Crystals that contain molybdenum: maximum atomic spin moments

Using VASP 6.6.1 with rSCAN, we calculated the maximum atomic spin moments of 9 crystals that contain molybdenum. The results are tabulated here. Geometry relaxation had been carried out with PBEsol before these calculations. The mean atomic mass is not a calculated result but follows from the formula.

| crystal | structure | max. spin moment of an atom (μB) | mean atomic mass (u) |
|---|---|---|---|
| CrMoB4 | Immm | 2.36 | 31.86 |
| MoSnO4 | Pmn2_1 | 1.80 | 46.44 |
| FePt2Mo | Pmmm | 3.08 | 135.49 |
| CrMoN2 | P-6m2 | 1.47 | 43.99 |
| FeCu2Mo | Pmmm | 2.58 | 69.72 |
| MoO2 | I4_1/amd | 1.84 | 42.65 |
| MoO2 | fluorite | 1.82 | 42.65 |
| MoO2 | rutile | 1.85 | 42.65 |
| Sr2CdMoS6 | I4/m | 0.93 | 57.60 |

Among all entries, FePt2Mo has the largest maximum atomic spin moment at 3.08 μB, while Sr2CdMoS6 has the smallest at 0.93 μB. We see no systematic dependence of maximum atomic spin moment on mean atomic mass here.